For 10 films with (100) faces that contain tellurium, the ionisation energy, electron affinity and minimum direct gap listed here were obtained from calculations with r2SCAN, carried out in VASP 6.6.1. All structures used here were first relaxed with PBEsol.

| crystal | crystal structure | film | ionisation energy (eV) | electron affinity (eV) | minimum direct gap (eV) |
|---|---|---|---|---|---|
| Mg3TeSeS(100) | Imm2 | 10.7 Å | 5.7 | 3.087 | 2.65 |
| Zn3Hg2Te5(100) | I-4m2 | 4.4 Å | 5.1 | 3.363 | 1.79 |
| SnPb2TeSe2(100) | Imm2 | 8.7 Å | 4.6 | 3.777 | 0.78 |
| LiHgTe(100) | Pnma | 7.8 Å | 4.9 | 3.980 | 1.05 |
| YAgTe2(100) | P-42_1m | 3.5 Å | 5.2 | 4.064 | 1.28 |
| Te2Se(100) | C2 | 10.8 Å | 4.9 | 4.101 | 0.75 |
| LiSbTe2(100) | P-42_1m | 7.3 Å | 5.2 | 4.146 | 1.19 |
| LaSbTe(100) | – | 9 Å, Te at the surface | 4.5 | 4.162 | 0.33 |
| Zn3Hg3Te2Se4(100) | – | 11 Å, Te at the surface | 5.0 | 4.236 | 0.79 |
| IrSbTe(100) | Pca2_1 | 9.6 Å | 4.9 | 4.647 | 0.43 |

The electron affinity ranges from 3.087 eV for Mg3TeSeS(100) to 4.647 eV for IrSbTe(100). In general, a larger minimum direct gap is accompanied by a smaller electron affinity, though the relation is not strict.

Compare LiSbTe2(100) and SnPb2TeSe2(100): the minimum direct gap is larger for LiSbTe2(100) (1.19 eV against 0.78 eV), whereas the electron affinity of LiSbTe2(100) is larger (4.146 eV against 3.777 eV). This does not follow the tendency. A further exception is found in Zn3Hg3Te2Se4(100) and Te2Se(100): Zn3Hg3Te2Se4(100) has the larger minimum direct gap (0.79 eV against 0.75 eV), yet its electron affinity (4.236 eV) is larger than that of Te2Se(100) (4.101 eV). The mean electron affinity is 4.318 eV for the 3 crystals that contain antimony, as against 3.801 eV for the rest of the table.